## Computed net spin moments per atom for a set of crystals that contain oxygen

Using Quantum ESPRESSO 7.5 at the WC level, we calculated the net spin moments per atom of 19 crystals that contain oxygen. The results are tabulated below. The geometries used here were obtained from an earlier relaxation with PBEsol. The mean atomic mass in the table is not a calculated result but follows directly from the chemical formula.

\begin{tabular}{lrr}
\hline
crystal & mean atomic mass (u) & net moment per atom (μB) \\
\hline
Ti3NbO8 (P-4m2) & 30.37 & 0.067 \\
GaCuO2 (P3m1) & 41.32 & 0.036 \\
LiMnPO4 (Pnma) & 22.41 & 0.714 \\
Hf2TiVO8 (P2) & 48.65 & 0.083 \\
MnNiAs2O6 (R3m) & 35.95 & 0.500 \\
Li2NbOsO6 (R-3) & 39.30 & 0.194 \\
Zn5CuO6 (P3m1) & 40.54 & 0.003 \\
Fe3O4 (Fd-3m) & 33.08 & 1.263 \\
AlFeBi2O6 (R3) & 59.68 & 0.500 \\
AlRuBi2O6 (C2/m) & 64.20 & 0.078 \\
NiP2O6 (P-31m) & 24.07 & 0.222 \\
NaVO2 (C2/m) & 26.48 & 0.000 \\
Ti2MnSnO6 (R3) & 36.54 & 0.500 \\
Rh3O4 (Fd-3m) & 53.25 & 0.000 \\
MnFeO3 (R3c) & 31.76 & 0.882 \\
LaCrO3 (cubic perovskite) & 47.78 & 0.597 \\
Co3O4 (Fd-3m) & 34.40 & 0.000 \\
MgCo4O8 (R3m) & 29.85 & 0.461 \\
Ti2ZnNiO6 (R3) & 31.58 & 0.200 \\
\hline
\end{tabular}

Sorting by mean atomic mass does not bring the net spin moment per atom into any recognisable order. Averaged over the 3 crystals that contain iron, the net spin moment per atom is 0.882 μB. The remaining crystals average 0.228 μB.